Using SIESTA with vdW-DF2, we calculated the mean nearest-neighbour distance and work function of 6 films that contain scandium. Here are the numbers.

| crystal | crystal structure | film | mean nearest-neighbour distance (Å) | work function (eV) |
|---|---|---|---|---|
| Sc2AlN3(001) | Immm | 4.6 Å | 2.13 | 3.242 |
| Sc2InNi2(100) | – | 7 Å, Ni at the surface | 2.61 | 3.089 |
| Sc2InFeNi(100) | – | 7 Å, Fe at the surface | 2.61 | 3.087 |
| Sc2InNiCu(100) | – | 7 Å, Cu at the surface | 2.64 | 3.302 |
| Sc2InNiPd(100) | – | 7 Å, Pd at the surface | 2.70 | 3.415 |
| YSc(001) | – | 10 Å, Sc at the surface | 3.33 | 2.208 |

The work function and the mean nearest-neighbour distance appear unrelated in this table, at least in any clear way. The work function is largest for Sc2InNiPd(100) (3.415 eV) and smallest for YSc(001) (2.208 eV).